**Mean nearest-neighbour distance and density across crystals of four elements**

Calculations with r2SCAN in the unnamed code supplied the mean nearest-neighbour distance and density for the 13 crystals of four elements listed here. The column for mean atomic mass stands apart from the others, since it is obtained from the formula alone.

```
crystal     structure  mean atomic mass (u)  mean nearest-neighbour distance (Å)  density (g/cm³)
Ca3Cu2HgO6       P2/m                 45.33                                2.053             5.94
AlGa7P6N2         R3m                 45.56                                2.201             4.24
InSbAsN          P3m1                 81.38                                2.346             5.97
InAgPBr          P2/m                 83.39                                2.661             6.09
Li4Co3OF8          Cm                 23.28                                1.991             4.13
ZrPbBi2O6        Pmm2                 81.24                                2.142             7.69
YGa2In3N6        P3m1                 54.74                                2.269             7.64
TaNb2CN2         Imm2                 67.80                                2.166            10.26
ZrTiNb2N4       I-4m2                 47.62                                2.181             7.33
TiMo2SnSe8       C2/m                 82.52                                2.562             5.84
Ti2CdGeO6          R3                 37.68                                1.941             5.11
Al2W4CN         P-3m1                101.92                                2.316            13.11
Al2GaB2N5         R3m                 21.53                                1.696             4.04
```

Crystals with a higher mean atomic mass tend, on the whole, to have a higher density as well. The trend fails for InAgPBr against TaNb2CN2: InAgPBr leads in mean atomic mass (83.39 u against 67.80 u), but its density is lower (6.09 g/cm³ against 10.26 g/cm³).

Density is the mean atomic mass divided by the volume per atom. For InAgPBr the volume per atom is 22.746 Å³, while for TaNb2CN2 it is 10.968 Å³, and this difference more than offsets the heavier atoms of InAgPBr, making it the less dense crystal. The highest density in the table belongs to Al2W4CN (13.11 g/cm³), the lowest to Al2GaB2N5 (4.04 g/cm³).

Whether all of these crystals can be prepared is not something these calculations can settle, and several of them have so far existed only in theory.